**Point defects in crystals that contain zinc: maximum shift of a host atom and defect formation energy**

The maximum shift of a host atom and defect formation energy given here for 13 point defects in crystals that contain zinc came from PET-OMat-S+D3(BJ) calculations run in UPET.

| crystal | crystal structure | defect | max. shift of a host atom (Å) | defect formation energy (eV) |
|---|---|---|---|---|
| Sc2Zn2GaInO8 | Cm | Sc vacancy (site 2 of 2), cell of 27 atoms | 0.72 | 11.81 |
| ZnCO3 | R-3c | C interstitial, cell of 41 atoms | 0.79 | 4.68 |
| MgZn2CdS4 | P3m1 | S vacancy (next to 1 Cd and 3 Zn), cell of 31 atoms | 0.94 | 3.44 |
| ZnCdHgSe3 | Imm2 | Zn vacancy, cell of 29 atoms | 0.20 | 2.85 |
| Zn2TeSe | P-4m2 | Zn-on-Te antisite, cell of 32 atoms | 0.76 | 2.75 |
| ZnTe | I-4m2 | Te interstitial, +1.2% biaxial strain in the (001) plane, cell of 33 atoms | 1.38 | 2.20 |
| Zn2GeSnO6 | R3 | Ge-on-Zn antisite (site 1 of 2), cell of 40 atoms | 0.15 | 1.80 |
| ZnSnN2 | R3m | Zn-on-Sn antisite, cell of 28 atoms | 0.06 | 1.27 |
| MgZnGe2Sb4 | I-4 | Ge vacancy (site 2 of 2), cell of 31 atoms | 0.62 | 1.14 |
| ZnCdO2 | P3m1 | Cd-on-Zn antisite (site 2 of 3), cell of 36 atoms | 0.21 | 0.69 |
| ZnGeN2 | P3m1 | Zn-on-Ge antisite, cell of 36 atoms | 0.13 | 0.68 |
| Cu2ZnSnS4 | I-42m | Cu vacancy, cell of 31 atoms | 0.10 | 0.58 |
| Zn2CdHg3Te6 | Cm | Hg-on-Zn antisite (site 2 of 2), cell of 24 atoms | 0.18 | 0.58 |

Averaged over the 4 crystals that contain oxygen, the defect formation energy was 4.75 eV. For the remaining crystals the mean was 1.72 eV. In most pairs of crystals, the one with the higher defect formation energy also had the larger maximum shift of a host atom. The Sc vacancy in Sc2Zn2GaInO8 and the Te interstitial in ZnTe did not fit this. The defect formation energy of the Sc vacancy in Sc2Zn2GaInO8 was higher (11.81 eV against 2.20 eV), but its maximum shift of a host atom, 0.72 Å, was smaller than the 1.38 Å of the Te interstitial in ZnTe.

The defects were neutral, and their energies are for atoms exchanged with the pure elements.